For 13 crystals that contain aluminium, I give the band gap and mean nearest-neighbour distance below. These are calculated values, obtained with PBE+D3(BJ) as implemented in SIESTA. The mean atomic mass needs no calculation. It is fixed by the formula. PBE+D3(BJ) usually gives band gaps smaller than those measured.

```
crystal,structure,mean atomic mass (u),band gap (eV),mean nearest-neighbour distance (Å)
Li3AlH6,R-3,5.38,3.7,1.77
Al2CS,P3m1,24.51,1.6,2.04
Zn2Al3GaO8,R-3m,29.24,3.6,1.94
Al6AsP5,P-4m2,32.64,1.4,2.38
Al6SbAsP4,Cm,40.21,1.1,2.40
AlAgO2,P6_3/mmc,41.71,1.5,1.98
Al3SbP2,Imm2,44.11,0.7,2.41
Al4SbAs3,P-43m,56.81,0.8,2.51
AlIn2P3,I-4m2,58.26,1.4,2.47
AlInAs2,Pmn2_1,72.91,0.7,2.51
AlGaIn2As4,Pmm2,78.25,0.3,2.53
GaAlSb2,R3m,85.06,0.4,2.67
AlIn3SbAs3,P3m1,89.75,0.0,2.63
```

For band gap, the range runs from 0.0 eV for AlIn3SbAs3 up to 3.7 eV for Li3AlH6. The band gap and the mean nearest-neighbour distance tend to move in opposite directions in this table. Compare Al4SbAs3 with Al3SbP2: Al4SbAs3 has the larger band gap (0.8 eV versus 0.7 eV), but a mean nearest-neighbour distance (2.51 Å) that is larger than that of Al3SbP2 (2.41 Å). Mean band gap: 0.6 eV for the 5 crystals that contain antimony, 1.8 eV for all others.